**Calculated effective hole mass and minimum direct gap of crystals that contain carbon**

For 6 crystals that contain carbon, the table gives effective hole mass and minimum direct gap. The values come from revPBE calculations that I run in GPAW. For the structures, I rely on relaxations done with PBE before the present calculations. Unlike the other columns, the mean atomic mass follows directly from the formula.

\begin{tabular}{lrrrr}
\hline
crystal & structure & hole mass (mₑ) & mean atomic mass (u) & minimum direct gap (eV) \\
\hline
HfSiC2 & P3m1 & 1.08 & 57.6 & 1.241 \\
GeC7 & P-43m & 0.35 & 19.6 & 2.586 \\
Si7SnC8 & Pm & 0.67 & 25.7 & 1.587 \\
Si3GeC4 & P3m1 & 0.61 & 25.6 & 2.676 \\
SiC7 & P-43m & 0.41 & 14.0 & 2.986 \\
SnC7 & P-43m & 0.37 & 25.3 & 1.493 \\
\hline
\end{tabular}

Of all the crystals here, HfSiC2 comes out with the largest effective hole mass (1.08 mₑ), while GeC7 has the smallest (0.35 mₑ). The mean atomic mass and the effective hole mass mostly go together. A higher mean atomic mass usually comes with a larger effective hole mass. Against this tendency, GeC7 has a higher mean atomic mass than SiC7 (19.6 u against 14.0 u) and yet a smaller effective hole mass (0.35 mₑ against 0.41 mₑ). Compare Si7SnC8 and SnC7. Their mean atomic mass is nearly equal, 25.7 u against 25.3 u, yet the effective hole mass is 0.67 mₑ for the one and 0.37 mₑ for the other.